# Effective hole mass, effective electron mass, mean nearest-neighbour distance and density, calculated for crystals that contain zinc

Calculated values of effective hole mass, effective electron mass, mean nearest-neighbour distance and density are given for 9 crystals that contain zinc. The calculations used LDA in VASP.

```json
[
  {"crystal": "Mg2Zn3CdSe6 (P31m)", "hole mass (mₑ)": 0.314, "electron mass (mₑ)": 0.11, "mean nearest-neighbour distance (Å)": 2.454, "density (g/cm³)": 4.83},
  {"crystal": "Zn5TeSe4 (R3m)", "hole mass (mₑ)": 0.237, "electron mass (mₑ)": 0.08, "mean nearest-neighbour distance (Å)": 2.429, "density (g/cm³)": 5.62},
  {"crystal": "Zn4Si3GeAs8 (P-4)", "hole mass (mₑ)": 0.133, "electron mass (mₑ)": 0.16, "mean nearest-neighbour distance (Å)": 2.377, "density (g/cm³)": 5.00},
  {"crystal": "Zn2HgSeS2 (Cm)", "hole mass (mₑ)": 0.192, "electron mass (mₑ)": 0.08, "mean nearest-neighbour distance (Å)": 2.350, "density (g/cm³)": 6.11},
  {"crystal": "Zn3BeHg3S7 (R3m)", "hole mass (mₑ)": 0.207, "electron mass (mₑ)": 0.08, "mean nearest-neighbour distance (Å)": 2.300, "density (g/cm³)": 5.99},
  {"crystal": "Ca2ZnO3 (P-3m1)", "hole mass (mₑ)": 0.845, "electron mass (mₑ)": 0.39, "mean nearest-neighbour distance (Å)": 2.247, "density (g/cm³)": 4.59},
  {"crystal": "Mg2ZnO3 (P3m1)", "hole mass (mₑ)": 1.013, "electron mass (mₑ)": 0.32, "mean nearest-neighbour distance (Å)": 1.952, "density (g/cm³)": 3.91},
  {"crystal": "ZnO (wurtzite)", "hole mass (mₑ)": 0.438, "electron mass (mₑ)": 0.15, "mean nearest-neighbour distance (Å)": 1.949, "density (g/cm³)": 5.91},
  {"crystal": "Mg3Zn5O8 (Pm)", "hole mass (mₑ)": 0.726, "electron mass (mₑ)": 0.24, "mean nearest-neighbour distance (Å)": 1.949, "density (g/cm³)": 4.78}
]
```

The highest density belongs to Zn2HgSeS2 and the lowest density to Mg2ZnO3. On the whole, the density falls as the effective electron mass rises.

Compare Zn4Si3GeAs8 with Mg2Zn3CdSe6: the effective electron mass is 0.16 mₑ against 0.11 mₑ, so larger for Zn4Si3GeAs8, while the density of Zn4Si3GeAs8 is higher, 5.00 g/cm³ against 4.83 g/cm³. The 3 crystals that contain magnesium have a mean density of 4.51 g/cm³, against 5.54 g/cm³ for the others.

Volumes from LDA tend to be a little smaller than measured ones, which makes densities slightly high.